# Formation energy, density and volume per atom for crystals of space group P4/mmm

The table holds calculated formation energy, density and volume per atom. It covers 6 crystals of space group P4/mmm. The method is PBEsol, and the program is VASP. The mean atomic mass is derived from the formula, not from the calculations.

| crystal | mean atomic mass (u) | formation energy (eV/atom) | density (g/cm³) | volume per atom (Å³) |
|---|---|---|---|---|
| NaTlPb2I6 | 140.32 | -0.7239 | 4.88 | 47.79 |
| TiTa3Ru2 | 132.14 | -0.2679 | 13.84 | 15.85 |
| NbPb2SbO6 | 72.51 | -1.6470 | 8.60 | 13.99 |
| Pt8Bi2Te | 191.47 | -0.0257 | 17.59 | 18.08 |
| Zn2Cd2SO3 | 54.45 | -0.9043 | 6.81 | 13.27 |
| Co2NiRuSi8 | 41.86 | -0.4993 | 5.28 | 13.17 |

The volume per atom ranges from 13.17 Å³ for Co2NiRuSi8 to 47.79 Å³ for NaTlPb2I6. The mean atomic masses mostly follow the volumes per atom. A crystal with a larger volume per atom usually has a higher mean atomic mass. NaTlPb2I6 and Pt8Bi2Te run against this tendency. The volume per atom of NaTlPb2I6 is larger, at 47.79 Å³ against 18.08 Å³. Yet its mean atomic mass is lower, at 140.32 u against 191.47 u.